### Substitution energy and density of states near the Fermi level of point defects in crystals that contain molybdenum

This entry collects 12 point defects in crystals that contain molybdenum. For each one I list the substitution energy and density of states near the Fermi level, calculated in SIESTA 5.4.2 at the PBEsol level.

| crystal | crystal structure | defect | substitution energy (eV) | DOS within 0.4 eV of the Fermi level (states/eV per atom) |
|---|---|---|---|---|
| HfMo2 | cubic Laves | Zr-doped, cell of 24 atoms | 0.1 | 0.573 |
| WMo2 | I4/mmm | Ta-doped, cell of 27 atoms | -0.4 | 0.565 |
| TiMoN2 | C2/m | V-doped, cell of 32 atoms | -1.1 | 0.380 |
| WMoC | I-4m2 | P-doped, cell of 30 atoms | 2.2 | 0.446 |
| RhMo | R-3m | Pt-doped, −1% biaxial strain in the (0001) plane, cell of 32 atoms | -0.3 | 0.945 |
| Ti3Al8Mo | Imm2 | Hg-doped, cell of 24 atoms | 0.2 | 0.574 |
| WMoN2 | P6_3/mmc | S-doped, cell of 32 atoms | 2.4 | 0.433 |
| TaWMoN3 | P3m1 | O-doped, cell of 24 atoms | -0.1 | 0.330 |
| TaAl5CuMo | P4/mmm | Sn-doped, cell of 32 atoms | 0.5 | 0.310 |
| NiMoP | P-62m | Pt-doped, cell of 27 atoms | 1.0 | 0.647 |
| MoSiGe | I4mm | Re-doped, cell of 27 atoms | 0.6 | 0.188 |
| TaWMo2 | Heusler | Hf-doped, cell of 32 atoms | 0.5 | 0.511 |

S-doped WMoN2 has the highest substitution energy in the table (2.4 eV), and V-doped TiMoN2 has the lowest substitution energy (-1.1 eV). In these crystals the density of states near the Fermi level and the substitution energy look unrelated.

Defect energies are for neutral defects, with atoms exchanged with the pure elements.